Listed are 20 crystals with the zinc-blende structure together with their band gaps. The numbers come from calculations with PBEsol, run in PySCF. The crystal structures were relaxed beforehand with r2SCAN, a different method from the one used for the values here. The mean atomic mass column is derived from the formula and is not a computed property.

| crystal | mean atomic mass (u) | band gap (eV) |
|---|---|---|
| InAs | 94.87 | 0.00 |
| InBi | 161.90 | 0.00 |
| SiSn | 73.40 | 0.50 |
| BN | 12.41 | 4.32 |
| GeSn | 95.67 | 0.00 |
| RuSi | 64.58 | 0.31 |
| InSb | 118.29 | 0.00 |
| NbN | 53.46 | 0.00 |
| GeC | 42.32 | 1.64 |
| CdS | 72.23 | 0.92 |
| GaN | 41.87 | 1.61 |
| AlP | 28.98 | 1.46 |
| ZnS | 48.72 | 1.96 |
| SnC | 65.36 | 1.25 |
| AlSb | 74.37 | 1.08 |
| MoN | 54.98 | 0.00 |
| InP | 72.90 | 0.49 |
| YS | 60.48 | 0.00 |
| SiGe | 50.36 | 0.51 |
| HgTe | 164.09 | 0.00 |

As a rough rule in this set, the larger the band gap, the lower the mean atomic mass, with some pairs breaking the pattern. A case that breaks the pattern is AlSb. Its band gap of 1.08 eV is larger than the 0.00 eV of NbN, and yet its mean atomic mass, at 74.37 u, is higher than the 53.46 u of NbN.